### Minimum direct gap, electron affinity and ionisation energy in a set of films that contain oxygen

For 14 films that contain oxygen, the table lists the minimum direct gap, electron affinity and ionisation energy as computed with PBE. I ran all calculations in SIESTA. Before these calculations, I relaxed the crystal structures with a different method, PBEsol.

| crystal | crystal structure | film | minimum direct gap (eV) | electron affinity (eV) | ionisation energy (eV) |
|---|---|---|---|---|---|
| YTaO4(010) | P2/c | 10.8 Å | 4.21 | 3.284 | 7.401 |
| KClO4(001) | Pnma | 7.3 Å | 5.91 | 1.384 | 7.293 |
| LuNbO4(110) | I4_1/amd | 7.6 Å | 3.58 | 3.631 | 7.208 |
| AlGaO3(100) | C2/m | 17.5 Å | 3.17 | 3.649 | 6.820 |
| ScAlO3(11-20) | R3c | 5.1 Å | 3.69 | 2.653 | 6.341 |
| TaNbO5(010) | P2_1/m | 7.7 Å | 2.86 | 3.994 | 6.327 |
| ZrO2(100) | P4_2/nmc | 7.2 Å | 3.43 | 2.337 | 5.731 |
| ZrHfO4(010) | P2_1/m | 7.1 Å | 3.57 | 2.142 | 5.647 |
| SrHfO3(100) | I4/mcm | 8.6 Å | 3.88 | 1.764 | 5.622 |
| LaClO(100) | P4/nmm | 8.1 Å | 4.56 | 1.214 | 5.564 |
| RuWO4(001) | P-42_1m | 5.7 Å | 0.53 | 4.726 | 5.150 |
| Ag8SO3(111) | – | 11 Å, S at the surface | 0.65 | 4.377 | 5.024 |
| AlIn2Cu3O6(010) | C2/m | 4.7 Å | 0.52 | 3.815 | 4.144 |
| Ca3CdO4(110) | P4/mmm | 7.1 Å | 2.29 | 1.737 | 3.783 |

A larger minimum direct gap mostly goes along with a smaller electron affinity in this set. An exception: YTaO4(010) has a larger minimum direct gap than Ca3CdO4(110) (4.21 eV against 2.29 eV), yet its electron affinity of 3.284 eV is larger than the 1.737 eV of Ca3CdO4(110). At the upper end of the minimum direct gap values lies KClO4(001) with 5.91 eV. At the lower end lies AlIn2Cu3O6(010) with 0.52 eV. A nearly identical minimum direct gap (3.58 eV for LuNbO4(110), 3.57 eV for ZrHfO4(010)) does not imply a similar electron affinity: the values are 3.631 eV and 2.142 eV.